### Calculated mean nearest-neighbour distance and surface energy of films with (010) faces

The table below lists the mean nearest-neighbour distance and surface energy of 15 films with (010) faces. I calculated all values with PET-MAD-S 1.6 in UPET.

```
crystal         crystal structure    film  mean nearest-neighbour distance (Å)  surface energy (J/m²)
AlBAsN(010)                    Cm   6.6 Å                                1.652                   0.93
NbVO5(010)                     Cm   5.6 Å                                1.731                   0.55
AlWO4(010)                 P2_1/c   4.5 Å                                1.795                   1.11
TiO2(010)                    Pnma   9.2 Å                                1.807                   0.73
TaNbVC3(010)                 Imm2   6.6 Å                                2.107                   1.58
Ba2ZnAsN(010)              P2_1/m   4.1 Å                                2.175                   0.54
GaAgSeS(010)                   Cc   4.1 Å                                2.332                   0.34
AlGaInP3(010)                Imm2   8.0 Å                                2.379                   0.84
IrRuGe2(010)               Pmn2_1  11.8 Å                                2.476                   2.24
Nb2AsP(010)                    Pc   9.6 Å                                2.512                   1.93
Na4VSbAs4(010)               I222   7.0 Å                                2.602                   0.38
Ga2InSb3(010)                Imm2   6.7 Å                                2.672                   0.55
GaIn3Sb4(010)                  Cm   4.6 Å                                2.709                   0.40
LaSi(010)                    Pnma   5.9 Å                                2.761                   1.01
SrZrGaSb(010)                Amm2   6.3 Å                                2.796                   0.99
```

Sorting the table by surface energy does not bring the mean nearest-neighbour distance values into any recognizable order.